Calculations with PBE+D3(BJ) in VASP 6.6.1 provide the density of states near the Fermi level and lattice parameter a of the 10 crystals of space group P2/m that contain sulfur gathered in the table below.

```
crystal    DOS within 0.2 eV of the Fermi level (states/eV per atom)   a (Å)
NbSnS4                                                         0.442  5.5970
TaGaSe2S2                                                      0.196  5.7674
NbPtS4                                                         0.618  5.4287
VBiS4                                                          0.349  5.2641
VGaSe2S2                                                       0.517  5.5820
TiSnSe2S2                                                      0.253  5.6986
GeSeS                                                          0.129  5.8725
VPtS4                                                          0.426  5.1181
NbGaSe2S2                                                      0.270  5.6803
TaWS4                                                          0.494  5.6320
```

A tendency can be seen between the two properties, in that a higher density of states near the Fermi level usually comes with a smaller lattice parameter a. Compare VGaSe2S2 and VPtS4. Although the density of states near the Fermi level of VGaSe2S2 is higher (0.517 states/eV per atom against 0.426 states/eV per atom), its lattice parameter a (5.5820 Å) is larger than the 5.1181 Å of VPtS4. The density of states near the Fermi level decreases throughout the series VGaSe2S2 0.517 states/eV per atom, NbGaSe2S2 0.270 states/eV per atom, TaGaSe2S2 0.196 states/eV per atom, in which one element descends its group of the periodic table.